The table below lists the ionisation energy, electron affinity and net spin moment per atom of 8 single layers, calculated with r2SCAN in GPAW. Structural relaxation had been carried out beforehand with PBE, and the resulting structures were used without further change.

| crystal | ionisation energy (eV) | electron affinity (eV) | net moment per atom (μB) |
|---|---|---|---|
| MnBi2Te4 | 5.06 | 3.999 | 0.71 |
| CrCl3 | 7.45 | 4.943 | 0.75 |
| MnBi2S4 | 5.92 | 4.677 | 0.71 |
| CrMoGe2Se6 | 5.67 | 4.934 | 0.60 |
| MnPtSe4 | 5.63 | 5.132 | 0.50 |
| FeCl3 | 7.88 | 6.511 | 1.25 |
| MnBi2Se4 | 5.56 | 4.582 | 0.71 |
| CrI2Cl | 6.40 | 4.742 | 0.75 |

On the whole, the ionisation energy is higher where the net spin moment per atom is larger. MnBi2Te4 departs from this tendency: its net spin moment per atom is larger than that of CrMoGe2Se6 (0.71 μB against 0.60 μB), yet its ionisation energy is lower (5.06 eV against 5.67 eV). A mean net spin moment per atom of 0.92 μB is found for the 3 crystals that contain chlorine, compared with 0.65 μB for the rest of the table.